The 11 single layers in the table below were calculated with r2SCAN+rVV10 in VASP 6.6.1, and for each we give the ionisation energy and minimum direct gap. The crystal structures had been relaxed with rev-vdW-DF2 before these calculations.

```
crystal        ionisation energy (eV)  minimum direct gap (eV)
GeSe                              4.6                    1.259
PbBr2                             7.3                    3.600
NiPtO4                            7.7                    0.728
MoO3                              8.9                    2.888
Sc2Ge2Se5                         6.0                    1.137
Ti2Tl2AsPSe10                     5.9                    1.272
SnO                               5.8                    3.600
Sb2Se3                            5.4                    1.067
GeSnS2                            5.0                    1.871
SnSe                              4.5                    1.163
SnPbO2                            4.9                    3.056
```

We find no clear relation between the ionisation energy and the minimum direct gap in this table.